This table summarises the density of states near the Fermi level, degree of spin polarisation near the Fermi level and net spin moment per atom of 11 crystals of space group Fm-3m. Each value comes from a PBEsol calculation run in VASP. All structures were first relaxed with PBE and then used unchanged in the calculations.

```
crystal    DOS within 0.2 eV of the Fermi level (states/eV per atom)  degree of spin polarisation (%)  net moment per atom (μB)
La2TiFeO6                                                       0.27                              100                     0.400
MnFeNi6                                                         0.78                               39                     1.244
Ni3Pd                                                           1.65                               69                     0.544
Y2AlFeO6                                                        0.39                              100                     0.100
MnFePd6                                                         0.85                               22                     1.107
La2MnFeO6                                                       0.26                               98                     0.700
MnFePt6                                                         0.92                                4                     1.098
La2CrFeO6                                                       0.57                               26                     0.732
Sr2MgReO6                                                       0.40                               57                     0.087
La2MnCoO6                                                       0.50                               69                     0.584
Y2TiAlO6                                                        0.43                               48                     0.058
```

Sorting the table by degree of spin polarisation near the Fermi level shows the density of states near the Fermi level generally decreasing, with some exceptions. For Ni3Pd and La2CrFeO6 the pattern is reversed: Ni3Pd has the higher degree of spin polarisation near the Fermi level (69 % vs 26 %) but the higher density of states near the Fermi level (1.65 states/eV per atom vs 0.57 states/eV per atom). The degree of spin polarisation near the Fermi level decreases at each step along MnFeNi6 39 %, MnFePd6 22 %, MnFePt6 4 %, in which a single element is replaced by the next one down its group.